This table gives maximum shift of a host atom and defect formation energy for 10 point defects in crystals that contain cobalt. They were computed in SevenNet at the SevenNet-0 level.

\begin{tabular}{lrrrr}
\hline
crystal & crystal structure & defect & max. shift of a host atom (Å) & defect formation energy (eV) \\
\hline
Co & I4/mmm & Co vacancy, +2.4\% biaxial strain in the (001) plane, cell of 26 atoms & 0.028 & 1.0 \\
Al2CoCu & P4/mmm & Cu-on-Al antisite, cell of 32 atoms & 0.070 & 0.7 \\
Co3NiSi8 & Pmmm & Co vacancy (site 2 of 2), cell of 23 atoms & 0.115 & 1.9 \\
Ti2MnCo & Heusler & Ti-on-Mn antisite, cell of 32 atoms & 0.122 & 1.5 \\
Ta4Co2N & Fd-3m & H interstitial, cell of 29 atoms & 0.148 & -0.6 \\
CoNi2Si6 & P-3m1 & Ni-on-Si antisite (next to 1 Co and 3 Ni), cell of 36 atoms & 0.209 & -0.6 \\
CoSbS & Pmn2\_1 & S-on-Co antisite, cell of 24 atoms & 0.361 & 1.0 \\
CoNi3Si8 & Cmmm & Si interstitial, cell of 25 atoms & 0.476 & 3.5 \\
Ta4Co3 & P6/mmm & B interstitial, cell of 29 atoms & 0.601 & -0.4 \\
CoPt3Si4 & Pm & Si interstitial, cell of 33 atoms & 2.140 & 1.8 \\
\hline
\end{tabular}

The 4 crystals that contain silicon have a mean defect formation energy of 1.6 eV, the others one of 0.5 eV. Sorting the crystals by defect formation energy reveals no clear pattern in the maximum shift of a host atom. Defect energies are for neutral defects, with atoms exchanged with the pure elements.